# Outward shift of the neighbours and maximum shift of a host atom for a set of germanium vacancies in crystals that contain germanium

For 9 germanium vacancies in crystals that contain germanium, the outward shift of the neighbours and maximum shift of a host atom were calculated with SevenNet-l3i5 using SevenNet 0.13.0. The values are given below.

```
crystal   crystal structure                                                                               defect  mean outward shift of neighbours (Å)  max. shift of a host atom (Å)
Si3Ge13                  Cm                                          Ge vacancy (site 1 of 10), cell of 31 atoms                                -0.334                          0.458
SiGe7                   R3m  Ge vacancy (site 2 of 3), +1.6% biaxial strain in the (111) plane, cell of 31 atoms                                -0.370                          0.422
Si3Ge2                 R-3m                                           Ge vacancy (site 2 of 2), cell of 29 atoms                                -0.332                          0.360
TiGeO4                 Cmmm                                                         Ge vacancy, cell of 23 atoms                                 0.191                          0.360
Si2Ge5Sn               P3m1                                           Ge vacancy (site 4 of 5), cell of 31 atoms                                -0.309                          0.336
SiGe2Sn                P3m1                                           Ge vacancy (site 2 of 4), cell of 31 atoms                                -0.278                          0.301
Si3Ge3N8               R-3m                                           Ge vacancy (4-fold site), cell of 27 atoms                                 0.234                          0.266
GeSe2                     –                                                  Ge vacancy, sheet, cell of 35 atoms                                 0.125                          0.130
Si3GeO8                P2/m                                                         Ge vacancy, cell of 47 atoms                                 0.068                          0.121
```

Of all entries, the Ge vacancy in Si3Ge13 has the largest maximum shift of a host atom, at 0.458 Å, while the Ge vacancy in Si3GeO8 has the smallest maximum shift of a host atom, at 0.121 Å. Maximum shift of a host atom and outward shift of the neighbours run roughly against each other: the crystals with a larger maximum shift of a host atom mostly have a smaller outward shift of the neighbours. Exceptions exist, such as the Ge vacancy in TiGeO4 compared with the Ge vacancy in SiGe2Sn. The maximum shift of a host atom of the Ge vacancy in TiGeO4 (0.360 Å) is larger than that of the Ge vacancy in SiGe2Sn (0.301 Å), but its outward shift of the neighbours (0.191 Å) is larger than -0.278 Å.